# Substitution energy and distance to the site's neighbours across chlorine-doped crystals

The table below collects the substitution energy and distance to the site's neighbours for 14 chlorine-doped crystals, computed with PET-OMAD-S+D3(BJ) in UPET.

| crystal | crystal structure | defect | substitution energy (eV) | mean distance to neighbours (Å) |
|---|---|---|---|---|
| WS2 | P6_3/mmc | Cl-doped, cell of 24 atoms | 1.0 | 2.4499 |
| MoSeS | P-6m2 | Cl-doped, cell of 24 atoms | 0.8 | 2.4613 |
| Mo2SeS3 | P3m1 | Cl-doped, cell of 24 atoms | 0.8 | 2.4527 |
| GaS | R-3m | Cl-doped, +2.4% biaxial strain in the (0001) plane, cell of 64 atoms | 0.4 | 2.5515 |
| ZnCdSeS | R3m | Cl-doped, cell of 28 atoms | 0.3 | 2.6195 |
| Mg2SeS | R3m | Cl-doped, cell of 32 atoms | -0.1 | 2.5967 |
| Cd4Hg2SeS5 | Cm | Cl-doped, cell of 36 atoms | -0.1 | 2.7532 |
| Sb2Te2S | P3m1 | Cl-doped, cell of 45 atoms | -0.3 | 2.9246 |
| Bi2Sb2Se3S3 | R3m | Cl-doped, cell of 30 atoms | -0.5 | 3.0548 |
| Cd2SeS | R-3m | Cl-doped, cell of 28 atoms | -0.5 | 2.8413 |
| Sb2Te2Se | C2/m | Cl-doped, cell of 30 atoms | -0.6 | 3.1077 |
| Hg4Te3S | P-43m | Cl-doped, cell of 32 atoms | -0.7 | 2.8777 |
| MgZnCdTe3 | P6_3mc | Cl-doped, cell of 36 atoms | -0.7 | 2.7531 |
| HfSe2 | CdI2 type | Cl-doped, −0.75% biaxial strain in the (0001) plane, cell of 27 atoms | -0.8 | 2.6548 |

Most of the time, the crystal with the higher substitution energy is the one with the smaller distance to the site's neighbours. Not every pair fits. With -0.3 eV, Cl-doped Sb2Te2S has a higher substitution energy than Cl-doped HfSe2 (-0.8 eV), and still its distance to the site's neighbours of 2.9246 Å is larger than that of Cl-doped HfSe2, 2.6548 Å.

A further pair goes against the trend. Comparing Cl-doped Bi2Sb2Se3S3 with Cl-doped MgZnCdTe3, the substitution energy is -0.5 eV against -0.7 eV, so Cl-doped Bi2Sb2Se3S3 has the higher substitution energy, while its distance to the site's neighbours comes out larger: 3.0548 Å against 2.7531 Å. If we look down the substitution energy column, Cl-doped WS2 has the highest substitution energy, 1.0 eV, while Cl-doped HfSe2 has the lowest substitution energy, -0.8 eV.